### Calculated effective hole mass and ionisation energy, single layers

The table lists the effective hole mass and ionisation energy of 8 single layers. All values were calculated with PBEsol in VASP.

| crystal | hole mass (mₑ) | ionisation energy (eV) |
|---|---|---|
| LaTe2I2 | 2.91 | 5.7 |
| GeSnBi4Te8 | 0.56 | 4.9 |
| LiBiCl4 | 1.13 | 7.4 |
| CrCoCl6 | 3.22 | 6.4 |
| CrSiTe3 | 0.26 | 4.9 |
| HfPtSe2S2 | 0.19 | 5.4 |
| MoS3 | 1.30 | 6.1 |
| PtSeS | 0.84 | 5.9 |

At the two ends of the range of effective hole mass stood CrCoCl6 with 3.22 mₑ and HfPtSe2S2 with 0.19 mₑ. In most pairs of crystals, the one with the higher ionisation energy also had the larger effective hole mass. LiBiCl4 and LaTe2I2 did not fit this. The ionisation energy of LiBiCl4 was higher (7.4 eV against 5.7 eV), but its effective hole mass, 1.13 mₑ, was smaller than the 2.91 mₑ of LaTe2I2.